**A table of lattice parameter c, maximum atomic spin moment and formation energy for crystals of space group R3 that contain oxygen**

For this part of the report we calculated the lattice parameter c, maximum atomic spin moment and formation energy of 7 crystals of space group R3 that contain oxygen using BLYP in SIESTA 5.4.2, and the results are collected in the table. We did not need any calculation for the mean atomic mass, because it comes straight from the formula.

```
crystal,c (Å),max. spin moment of an atom (μB),formation energy (eV/atom),mean atomic mass (u)
Mn2CdSnO6,14.5085,4.009,-1.56,43.7
Mn2NiSnO6,14.0525,4.176,-1.47,38.3
Mn2CoSnO6,14.0258,4.074,-1.48,38.4
CrFe3O6,13.9650,3.753,-1.69,31.6
Mn3CrO6,13.7987,3.991,-1.93,31.3
Mn2FeSnO6,14.0233,4.409,-1.54,38.0
V3CrO6,13.9733,2.535,-2.39,30.1
```

In general, the lattice parameter c and the mean atomic mass go up together, although not in every case. This does not hold for Mn2NiSnO6 and Mn2CoSnO6, though: the lattice parameter c of Mn2NiSnO6 is larger (14.0525 Å compared with 14.0258 Å), yet its mean atomic mass is lower than that of Mn2CoSnO6 (38.3 u compared with 38.4 u). Looking at the lattice parameter c, the two ends are Mn2CdSnO6 (14.5085 Å) and Mn3CrO6 (13.7987 Å). On average, the lattice parameter c is 13.9123 Å for the 3 crystals that contain chromium and 14.1525 Å for the rest.